# Calculated substitution energy and change in volume per atom of point defects in crystals that contain zirconium

Listed below are the substitution energy and change in volume per atom of 16 point defects in crystals that contain zirconium, as calculated with r2SCAN using VASP.

| crystal | crystal structure | defect | substitution energy (eV) | change in volume (%) |
|---|---|---|---|---|
| Zr3NbC4 | R-3m | S-doped, cell of 32 atoms | -0.82 | 2.26 |
| ZrWN2 | P-6m2 | Ti-doped, cell of 32 atoms | -0.24 | -1.43 |
| K2ZrO3 | Pnma | Ca-doped, cell of 24 atoms | -0.01 | 4.07 |
| ZrTiSi4 | Amm2 | Hf-doped, cell of 30 atoms | 0.02 | 1.36 |
| Ba2ZrHfO6 | P4/mmm | Sr-doped, cell of 30 atoms | 0.25 | -0.67 |
| Zr3HfN4 | Pm-3m | Ti-doped, cell of 32 atoms | 0.31 | -0.72 |
| ZrCuSi2 | P4/nmm | Ga-doped, cell of 32 atoms | 0.36 | 0.48 |
| ZrN | NiAs type | Ti-doped, cell of 36 atoms | 0.59 | -1.04 |
| ZrHf3N4 | P4/mmm | C-doped, cell of 32 atoms | 1.35 | 0.54 |
| Zr2NbC2N | P-3m1 | Mo-doped, cell of 24 atoms | 1.42 | -0.69 |
| ZrTi3O8 | Pm | Nb-doped, cell of 24 atoms | 1.79 | 3.17 |
| Ba2ZrSnO6 | P4/mmm | Nb-doped, cell of 40 atoms | 2.85 | 0.28 |
| Zr2Hf2CN3 | P3m1 | Sn-doped, cell of 32 atoms | 6.67 | 0.65 |
| ZrHfN2 | P-1 | Pb-doped, cell of 32 atoms | 6.88 | 2.70 |
| ZrTiO4 | P2/c | Bi-doped, cell of 24 atoms | 8.66 | 4.88 |
| ZrO2 | P2_1/c | Pt-doped, cell of 24 atoms | 10.48 | -0.28 |

The change in volume per atom is largest for Bi-doped ZrTiO4 (4.88 %) and smallest for Ti-doped ZrWN2 (-1.43 %). The substitution energy does not follow the change in volume per atom in any clear way for these crystals. The 3 crystals that contain titanium have a mean change in volume per atom of 3.14 %, whereas the mean for the remaining crystals is 0.47 %. Neutral defects were assumed throughout. The energies correspond to atoms being exchanged with the pure elements.